**Table of ionisation energy, minimum direct gap and electron affinity for films with (110) faces**

The table below lists the ionisation energy, minimum direct gap and electron affinity of 8 films with (110) faces, all calculated with AM05 in SIESTA. We took the crystal structures as relaxed beforehand with PBE.

```json
[
  {"crystal": "SiO2(110)", "crystal structure": "I-4", "film": "18.8 Å", "ionisation energy (eV)": 8.1, "minimum direct gap (eV)": 4.0, "electron affinity (eV)": 4.190},
  {"crystal": "MgO(110)", "crystal structure": "zinc blende", "film": "4.9 Å", "ionisation energy (eV)": 4.9, "minimum direct gap (eV)": 2.9, "electron affinity (eV)": 2.337},
  {"crystal": "ZnSe(110)", "crystal structure": "zinc blende", "film": "8.1 Å", "ionisation energy (eV)": 5.8, "minimum direct gap (eV)": 2.1, "electron affinity (eV)": 3.720},
  {"crystal": "GaAgSe2(110)", "crystal structure": "I-42d", "film": "6.4 Å", "ionisation energy (eV)": 5.7, "minimum direct gap (eV)": 1.6, "electron affinity (eV)": 4.096},
  {"crystal": "Ge(110)", "crystal structure": "diamond", "film": "6.1 Å, H-capped", "ionisation energy (eV)": 4.5, "minimum direct gap (eV)": 1.6, "electron affinity (eV)": 3.270},
  {"crystal": "GePb(110)", "crystal structure": "zinc blende", "film": "4.6 Å", "ionisation energy (eV)": 4.2, "minimum direct gap (eV)": 0.9, "electron affinity (eV)": 3.819},
  {"crystal": "InCuSe2(110)", "crystal structure": "I-42d", "film": "8.3 Å", "ionisation energy (eV)": 4.9, "minimum direct gap (eV)": 0.7, "electron affinity (eV)": 4.208},
  {"crystal": "GeSn(110)", "crystal structure": "zinc blende", "film": "8.8 Å, H-capped", "ionisation energy (eV)": 4.4, "minimum direct gap (eV)": 0.6, "electron affinity (eV)": 3.785}
]
```

Of the crystals in the table, SiO2(110) has the largest minimum direct gap, at 4.0 eV, and GeSn(110) has the smallest minimum direct gap, at 0.6 eV. As a rule of thumb for this table, the minimum direct gap is larger in crystals whose ionisation energy is higher. The tendency does not hold everywhere. Compare GaAgSe2(110) and MgO(110): the ionisation energy is 5.7 eV for GaAgSe2(110) and 4.9 eV for MgO(110), while the minimum direct gap is 1.6 eV for GaAgSe2(110) and 2.9 eV for MgO(110), so the minimum direct gap of GaAgSe2(110) is smaller.